**Calculated band gaps for crystals that contain indium**

This table collects calculated band gaps for 13 crystals that contain indium. The method throughout is HSE06@PBE, and the program is GPAW. All structures were first relaxed with PBE. Only then were the listed properties calculated, with a different method. Unlike the other columns, the mean atomic mass was not calculated but simply taken from the formula.

| crystal | structure | mean atomic mass (u) | band gap (eV) |
|---|---|---|---|
| Mg2AlGaIn2O8 | Pm | 36 | 3.68 |
| LiInO2 | I4_1/amd | 38 | 3.12 |
| Al3InP4 | Amm2 | 40 | 2.10 |
| GaInO3 | R32 | 47 | 2.88 |
| KIn2MoF6 | Fm-3m | 48 | 1.77 |
| Zn2GaIn3O8 | R-3m | 48 | 2.76 |
| AlGa4InP6 | P3m1 | 51 | 1.66 |
| Ga3InP4 | R3m | 56 | 1.65 |
| AlInHgO4 | R3m | 58 | 1.43 |
| Al3In3As5P | P3m1 | 69 | 1.13 |
| GaInAsP | I2_12_12_1 | 73 | 0.88 |
| Lu2In3N5 | Immm | 76 | 1.18 |
| LiInTeSe | I2_12_12_1 | 82 | 2.10 |

As a rule, crystals with a higher mean atomic mass have a smaller band gap, though the tendency is not strict. LiInTeSe and AlInHgO4 show an exception. The mean atomic mass is higher for LiInTeSe (82 u, against 58 u for AlInHgO4), yet the band gap of LiInTeSe is larger: 2.10 eV against 1.43 eV. For the 5 crystals that contain oxygen, the mean band gap comes to 2.77 eV. The remaining crystals give a mean of 1.56 eV. Among these crystals the band gap is largest for Mg2AlGaIn2O8 and smallest for GaInAsP, with values of 3.68 eV and 0.88 eV.